Calculations with r2SCAN in the unnamed code provided the change in volume per atom, distance to the site's neighbours and maximum gap near the Fermi level of 15 point defects in crystals that contain aluminium, which are presented in the following table.

```
crystal,crystal structure,defect,change in volume (%),mean distance to neighbours (Å),max. gap near the Fermi level (eV)
Al2Os,I4/mmm,"Si-doped, −1.6% biaxial strain in the (001) plane, cell of 48 atoms",-0.294,2.781,0.5
Al2Ru,Fddd,25% Si,-1.935,2.626,0.5
AlCuSe2,I-42d,10% Ag,1.321,2.606,1.5
AlGaInAs3,Cm,"Mg-doped, cell of 36 atoms",0.855,2.569,1.0
Al2Ga4SbAs5,Pm,"Ge-doped, cell of 48 atoms",-1.045,2.433,0.5
GaAlP2,R3m,"Ge-doped, cell of 28 atoms",-0.581,2.411,0.9
YAlO3,Pnma,8.33% P,9.118,2.287,3.7
Al4GaP5,Imm2,"Si-doped, cell of 30 atoms",-1.190,2.283,1.8
Al2GaN3,P3m1,"Cd-doped, cell of 48 atoms",1.902,2.153,2.7
ZnAlGaO4,Imma,"Au-doped, cell of 28 atoms",3.160,2.125,1.6
ZnAl2O4,spinel,"As-doped, cell of 28 atoms",3.572,2.124,1.1
ScAlGaInO6,R3,"Mg-doped, cell of 40 atoms",-0.401,2.116,3.9
ScAl2N3,P6_3mc,4.17% C,0.614,2.046,1.8
AlGa4InN6,Cm,"C-doped, cell of 36 atoms",0.723,2.001,1.5
AlGa2InO6,R3,"Si-doped, cell of 40 atoms",0.159,1.852,3.3
```

In the majority of cases, the crystals of larger maximum gap near the Fermi level are those of smaller distance to the site's neighbours. YAlO3 with 8.33% P and C-doped AlGa4InN6 go against this tendency. YAlO3 with 8.33% P has the larger maximum gap near the Fermi level of the two (3.7 eV against 1.5 eV). Yet its distance to the site's neighbours is larger: 2.287 Å against 2.001 Å. Of the crystals in the table, 5 contain oxygen. Their maximum gap near the Fermi level averages 2.7 eV, against 1.3 eV for the others.